## Crystals that contain carbon: volume per atom and elastic constant C44 from calculation

This table reports the volume per atom and elastic constant C44 of 12 crystals that contain carbon, calculated with SevenNet-l3i5 using SevenNet.

```
crystal            volume per atom (Å³)  C44 (GPa)
Ge4Sn5C (R3m)                      26.7         16
Si2Sn3C (I-4m2)                    23.4         33
Nb2GeC (P3m1)                      17.1         13
Hf4AlGeC2 (P-6m2)                  16.5         70
Nb8C5 (R-3m)                       13.6         80
Ta3W3C2N (P3)                      13.1        100
Hf5CN4 (R-3m)                      11.9        143
HfWCN (P4/mmm)                     11.4         48
ZrW3C4 (R-3m)                      11.1         79
TaMoC2 (P-6m2)                     11.0        137
TiWCN (R3m)                        10.2         89
TiCr4CN4 (P3m1)                     8.6        112
```

The smallest volume per atom is found for TiCr4CN4 (8.6 Å³), the largest volume per atom for Ge4Sn5C (26.7 Å³). Moving to entries with a larger volume per atom, one usually finds that the elastic constant C44 is lower. This does not hold for Hf5CN4 compared with TiWCN. With a larger volume per atom, 11.9 Å³ versus 10.2 Å³, Hf5CN4 nonetheless has a higher elastic constant C44, 143 GPa versus 89 GPa.